Calculated values of the minimum optical phonon frequency, maximum zone-centre phonon frequency without LO shift and mean nearest-neighbour distance are presented for 16 crystals of two elements. The calculations were carried out with the unnamed code at the PBEsol+SOC level. The mean atomic mass requires no calculation, as it is fixed by the chemical formula.

```
crystal	mean atomic mass (u)	min. optical phonon at Γ (cm⁻¹)	max. phonon at Γ, no LO shift (cm⁻¹)	mean nearest-neighbour distance (Å)
LaB6 (Pm-3m)	29.1	186.3	1286.76	1.8470
Li3Bi (Fm-3m)	57.4	163.7	318.17	2.8818
TaAl3 (I4/mmm)	65.5	162.8	360.20	2.7074
ZrO2 (P4_2/nmc)	41.1	114.9	639.56	2.0734
YB6 (Pm-3m)	22.0	107.0	1363.62	1.8166
Na3Bi (Fm-3m)	69.5	75.2	152.43	3.3014
HfO2 (P4_2/nmc)	70.2	74.0	663.71	2.0600
Cu2O (Pn-3m)	47.7	67.9	651.20	1.8285
Au3Bi (Fm-3m)	200.0	55.9	81.80	2.9572
AuSn (NiAs type)	157.8	53.2	166.31	2.8035
Ag2O (Pn-3m)	77.2	42.8	563.22	2.0375
SnO2 (P4_2/nmc)	50.2	-36.1	703.39	2.0321
Li2O (Pn-3m)	10.0	-82.1	740.18	1.7917
In2O (Pn-3m)	81.9	-85.9	314.65	2.1750
TiO2 (P4_2/nmc)	26.6	-99.2	667.93	1.8861
WO3 (ReO3 type)	58.0	-275.5	573.96	1.8990
```

A higher maximum zone-centre phonon frequency without LO shift is, for the most part, accompanied by a smaller mean nearest-neighbour distance. HfO2 and WO3 run counter to this tendency. The maximum zone-centre phonon frequency without LO shift of HfO2 (663.71 cm⁻¹) exceeds that of WO3 (573.96 cm⁻¹), whereas the mean nearest-neighbour distance of HfO2 (2.0600 Å) is larger than that of WO3 (1.8990 Å). In the table of phonon frequencies, a negative value represents an imaginary frequency. Its presence shows that the structure, as given, is not stable.